Table of Debye temperature, mean nearest-neighbour distance and shear modulus for crystals that contain copper

The following table covers 7 crystals that contain copper. Their Debye temperature, mean nearest-neighbour distance and shear modulus are not measured values but results of EAM calculations that I carried out with LAMMPS 22 Jul 2025.

```
crystal      structure  elastic Debye temperature (K)  mean nearest-neighbour distance (Å)  shear modulus (GPa)
AlCu2Ag2          Immm                          268.6                                 2.67                 31.6
NiCu2Pt         I4/mmm                          308.4                                 2.53                 59.1
Al3Cu2Pt          Fmm2                          212.3                                 2.53                 18.1
Co2Ni2Cu3Pd       Pmm2                          348.1                                 2.52                 52.6
CoCu            P4/mmm                          389.9                                 2.52                 61.8
Ni2CuPt           P3m1                          295.5                                 2.50                 53.4
CoCu              Pmmn                          386.0                                 2.50                 60.7
```

A higher Debye temperature usually goes together with a higher shear modulus in this table. Compared with NiCu2Pt, Co2Ni2Cu3Pd has a higher Debye temperature, 348.1 K against 308.4 K. Its shear modulus, however, is lower: 52.6 GPa for Co2Ni2Cu3Pd and 59.1 GPa for NiCu2Pt. Averaged over the 3 crystals that contain cobalt, the Debye temperature is 374.7 K. For the rest of the table, the mean is 271.2 K.